The values in the following table are the minimum direct gap, mean nearest-neighbour distance and electron affinity of 9 films that contain cadmium. I obtained them from PBEsol calculations carried out in the unnamed plane-wave code.

```
crystal            crystal structure    film  minimum direct gap (eV)  mean nearest-neighbour distance (Å)  electron affinity (eV)
CdSO4(100)                    Pmn2_1   9.8 Å                      3.3                                1.609                    4.71
Mg2Zn2CdS5(11-20)                R3m   7.9 Å                      2.5                                2.329                    3.64
Cd4Se3S(010)                      Cm   8.5 Å                      1.6                                2.536                    4.27
Zn2Cd2TeS3(11-20)               P3m1   8.1 Å                      1.5                                2.379                    3.91
Cd4As2S(11-20)                  P3m1   6.7 Å                      1.1                                2.502                    4.17
Cd3Hg2SeS4(100)                I-4m2   6.3 Å                      1.0                                2.493                    4.40
Cd2SiSnP4(100)                   I-4  14.4 Å                      0.9                                2.353                    4.07
CdAg2SiS4(100)                 I-42m   8.3 Å                      0.7                                2.244                    5.38
CdTe(10-10)                   P3_121  17.0 Å                      0.7                                2.766                    4.11
```

I find no clear connection between mean nearest-neighbour distance and electron affinity among these crystals.